# Films that contain aluminium compared by electron affinity, ionisation energy and minimum direct gap

The values of electron affinity, ionisation energy and minimum direct gap in this table are calculated, not measured. They come from HSE06@PBE runs in GPAW 26.7.0 for 9 films that contain aluminium. PBEsol was used for the preceding structure relaxation.

```
crystal	crystal structure	film	electron affinity (eV)	ionisation energy (eV)	minimum direct gap (eV)
AlIn2As3(100)	I-4m2	8.4 Å	3.70	5.35	1.7
Al2Ga4SbAsP4(11-20)	–	8 Å, As at the surface	3.94	5.52	1.9
AlGa2SbAs2(100)	Pmn2_1	4.1 Å	3.37	5.56	2.2
AlGaInAs3(010)	Imm2	4.1 Å	3.53	5.59	2.1
AlGaIn3P5(010)	Cm	8.1 Å	3.84	5.79	1.9
AlGa3As2P2(010)	Cm	3.9 Å	3.45	5.91	2.7
Al5As3P2(100)	Imm2	7.9 Å	4.01	5.96	2.0
AlGa3In2N6(10-10)	P31m	4.9 Å	4.11	5.97	1.9
GaAl3N4(010)	Cm	7.8 Å	2.85	6.59	3.7
```

- In this table, the minimum direct gap tends to be smaller where the electron affinity is larger.
- Al5As3P2(100) and AlIn2As3(100) do not fit the tendency. The electron affinity is 4.01 eV for Al5As3P2(100) and 3.70 eV for AlIn2As3(100). The minimum direct gap is 2.0 eV for Al5As3P2(100) and 1.7 eV for AlIn2As3(100), so the minimum direct gap of Al5As3P2(100) is larger.
- The mean minimum direct gap is 1.9 eV for the 4 crystals that contain indium. It is 2.5 eV for the remaining ones.
- Of all entries, GaAl3N4(010) shows the largest minimum direct gap (3.7 eV). The smallest minimum direct gap belongs to AlIn2As3(100) (1.7 eV).